# Overview of mean nearest-neighbour distance, formation energy, minimum direct gap and density in crystals of space group C2 that contain tellurium

VASP calculations at the PBEsol level provide the mean nearest-neighbour distance, formation energy, minimum direct gap and density listed here for 9 crystals of space group C2 that contain tellurium.

| crystal | mean nearest-neighbour distance (Å) | formation energy (eV/atom) | minimum direct gap (eV) | density (g/cm³) |
|---|---|---|---|---|
| LiIn5Te8 | 2.7706 | -0.353 | 0.430 | 5.6 |
| BaSrGa4Te8 | 2.7583 | -0.725 | 0.567 | 5.5 |
| Sc4Te3Se3 | 2.7191 | -1.305 | 0.748 | 5.3 |
| In5CuTe8 | 2.7152 | -0.257 | 0.149 | 5.9 |
| ZnHg2Te3 | 2.6860 | -0.157 | 0.691 | 8.3 |
| Te8O | 2.6139 | -0.095 | 0.617 | 6.6 |
| Sc2ZnTe2Se2 | 2.5488 | -0.916 | 1.413 | 4.5 |
| ZnGa2Te2Se2 | 2.4971 | -0.455 | 0.928 | 5.5 |
| Li2Ga2TeO3 | 1.9529 | -1.599 | 1.929 | 4.0 |

- Of all entries, ZnHg2Te3 has the highest density, at 8.3 g/cm³, and Li2Ga2TeO3 the lowest, at 4.0 g/cm³.
- In most cases, the crystals whose density is higher also have a higher formation energy.
- One exception is Sc4Te3Se3: its density is higher than that of Sc2ZnTe2Se2 (5.3 g/cm³ against 4.5 g/cm³), yet its formation energy is lower (-1.305 eV/atom against -0.916 eV/atom).